Calculations with PET-OMAD-S in UPET 0.3.1 gave the estimated Vickers hardness and minimum optical phonon frequency of 9 crystals of space group R3m. The table below shows the results.

| crystal | estimated Vickers hardness (GPa) | min. optical phonon at Γ (cm⁻¹) |
|---|---|---|
| Si3SnC4 | 21 | 112.29 |
| B5As2P3 | 18 | 95.46 |
| Al5In2P7 | 6 | 36.29 |
| Si7GeSn2 | 5 | 38.46 |
| Al5SbAsP3 | 5 | 46.38 |
| Al2In3As4N | 4 | 30.42 |
| GaInAs2 | 4 | 43.60 |
| Al2In2SbAs3 | 4 | 35.89 |
| Ga2In5Sb7 | 3 | 21.19 |

Most crystals with a higher estimated Vickers hardness also show a higher minimum optical phonon frequency. Al5In2P7 goes against this tendency when set beside GaInAs2. Its estimated Vickers hardness is higher (6 GPa against 4 GPa). Its minimum optical phonon frequency is lower (36.29 cm⁻¹ against 43.60 cm⁻¹). The table holds 5 crystals that contain indium. The mean minimum optical phonon frequency is 33.48 cm⁻¹ for these and 73.15 cm⁻¹ for the rest.